Calculated formation energy and minimum direct gap for 15 crystals that contain zinc are tabulated here. Method: PBE, program: GPAW. The mean atomic mass follows directly from the formula and is not a calculated value.

| crystal | structure | formation energy (eV/atom) | mean atomic mass (u) | minimum direct gap (eV) |
|---|---|---|---|---|
| Ba3Mg2ZnB3O9F3 | R3 | -2.817 | 36.2 | 4.1 |
| Zn2CdHgS4 | P-42m | -0.606 | 71.5 | 0.9 |
| Zn2SeS | R3m | -0.756 | 60.4 | 1.4 |
| Zn2CdTe3 | Imm2 | -0.461 | 104.3 | 0.8 |
| ZnSe | P6_3mc | -0.710 | 72.2 | 1.2 |
| ZnCd2S3 | P3m1 | -0.688 | 64.4 | 1.2 |
| MgZn3Se2S2 | P3m1 | -0.877 | 55.3 | 1.5 |
| ZnAl2P2I2 | C2 | -0.372 | 62.2 | 1.6 |
| ZnHgPbTe3 | P3m1 | -0.257 | 142.7 | 0.6 |
| YZnAsO | P4/nmm | -1.830 | 61.3 | 1.2 |
| ZnP2 | P2_1/c | -0.270 | 42.4 | 0.7 |
| ZnTl2Br4 | P2_1 | -0.987 | 113.4 | 3.5 |
| CaZnI2F2 | R-3m | -1.728 | 66.2 | 3.1 |
| ZnCo2Se4 | spinel | -0.381 | 71.3 | 0.4 |
| Mg2Zn2SeS3 | Pm | -1.058 | 44.3 | 2.0 |

Of all entries, Ba3Mg2ZnB3O9F3 has the largest minimum direct gap at 4.1 eV, while ZnCo2Se4 has the smallest at 0.4 eV. As a rule, though not without exceptions, a crystal with a higher formation energy has a smaller minimum direct gap. ZnAl2P2I2 and ZnSe run against this: ZnAl2P2I2 has the higher formation energy (-0.372 eV/atom against -0.710 eV/atom), yet its minimum direct gap is larger, 1.6 eV against 1.2 eV. Likewise, MgZn3Se2S2 has a higher formation energy than YZnAsO (-0.877 eV/atom against -1.830 eV/atom) while its minimum direct gap (1.5 eV) is larger than that of YZnAsO (1.2 eV). Averaged over the 3 crystals that contain magnesium, the minimum direct gap is 2.5 eV, against 1.4 eV for the remaining ones.